Computed mean nearest-neighbour distance, surface energy, minimum direct gap and ionisation energy for films that contain lutetium

Calculations with PBE in VASP provided the mean nearest-neighbour distance, surface energy, minimum direct gap and ionisation energy of 13 films that contain lutetium, which are listed in the table below.

```
crystal	crystal structure	film	mean nearest-neighbour distance (Å)	surface energy (J/m²)	minimum direct gap (eV)	ionisation energy (eV)
LuF3(10-10)	P-3m1	10.1 Å	2.189	0.351	6.76	8.957
LuTiClO3(100)	C2/m	4.8 Å	2.040	0.738	2.71	6.738
Lu2O3(0001)	P-3m1	17.3 Å	2.221	0.744	3.95	6.590
LuAlO3(11-20)	R3c	10.5 Å	1.927	1.282	3.71	6.284
LuInO3(100)	C2/m	17.5 Å	2.149	0.986	2.21	6.220
KLuS2(11-20)	R-3m	4.0 Å	2.717	0.451	2.92	5.360
LaLuO3(100)	Pnma	9.0 Å	2.194	1.021	3.17	5.339
NaLuO2(001)	I4_1/amd	7.5 Å	2.199	0.810	2.85	4.376
CsRbLu2Se4(010)	C2/m	8.4 Å	2.915	0.398	2.12	4.306
RbLuSe2(11-20)	R-3m	6.2 Å	2.909	0.555	1.55	4.025
La2LuYO6(010)	Cm	5.7 Å	2.189	1.089	2.64	4.023
LuYO3(11-20)	P3m1	5.4 Å	2.120	1.487	2.40	3.964
LuNbO4(001)	P2_1	16.0 Å	2.012	1.703	2.62	3.835
```

For most pairs of crystals, the one with the larger minimum direct gap also has the higher ionisation energy. One counterexample is LaLuO3(100), whose minimum direct gap of 3.17 eV is larger than that of LuTiClO3(100) (2.71 eV). Its ionisation energy of 5.339 eV is nevertheless lower than the 6.738 eV found for LuTiClO3(100). Likewise, NaLuO2(001) has a larger minimum direct gap than LuInO3(100) (2.85 eV versus 2.21 eV), while its ionisation energy is lower, at 4.376 eV against 6.220 eV. Of all entries, LuF3(10-10) shows the highest ionisation energy and LuNbO4(001) the lowest, with values of 8.957 eV and 3.835 eV.